Here are the calculated density of states near the Fermi level and mean nearest-neighbour distance of 8 crystals of space group R-3m. Method: r2SCAN, run in VASP 6.6.1.

| crystal | DOS within 0.2 eV of the Fermi level (states/eV per atom) | mean nearest-neighbour distance (Å) |
|---|---|---|
| HfW | 1.27 | 2.959 |
| MgGeSb2 | 0.54 | 2.895 |
| CdSnAs2 | 0.53 | 2.828 |
| GaHgSe2 | 0.20 | 2.736 |
| GaInAs2 | 0.53 | 2.717 |
| BaCu4As2 | 0.22 | 2.567 |
| Al2Ni3Cu3 | 0.46 | 2.451 |
| Ge2C3 | 0.18 | 1.771 |

HfW has the highest density of states near the Fermi level, at 1.27 states/eV per atom. Ge2C3 has the lowest density of states near the Fermi level, at 0.18 states/eV per atom. In most cases, the crystal with the higher density of states near the Fermi level also has the larger mean nearest-neighbour distance. Not all crystals follow this. Al2Ni3Cu3 has a higher density of states near the Fermi level than GaHgSe2, 0.46 states/eV per atom against 0.20 states/eV per atom. Its mean nearest-neighbour distance, 2.451 Å, is still smaller than the 2.736 Å of GaHgSe2.